For 14 crystals of space group Pmn2_1 that contain oxygen, the minimum direct gaps given below were computed with VASP at the PBE level. All calculations were performed on structures previously relaxed at the PBEsol level. The mean atomic mass requires no calculation and is obtained from the chemical formula.

| crystal | mean atomic mass (u) | minimum direct gap (eV) |
|---|---|---|
| LuTaO4 | 70.0 | 4.6 |
| LaTaO4 | 64.0 | 4.2 |
| YTaO4 | 55.6 | 4.6 |
| ZnCdO2 | 52.4 | 0.1 |
| HfMoO5 | 50.6 | 0.8 |
| HgSO4 | 49.4 | 2.0 |
| HfTiO4 | 48.4 | 3.5 |
| HfSiO4 | 45.1 | 3.0 |
| TiWO5 | 44.5 | 1.4 |
| InHO2 | 37.0 | 2.1 |
| CdSO4 | 34.7 | 3.6 |
| ZrTiO4 | 33.8 | 3.4 |
| KLaC2O6 | 29.8 | 4.0 |
| RbNaLi2O2 | 25.7 | 1.7 |

Averaged over the 3 crystals that contain tantalum, the minimum direct gap is 4.5 eV. The other crystals average 2.3 eV. The mean atomic mass and the minimum direct gap do not appear to be correlated in any systematic way for these crystals.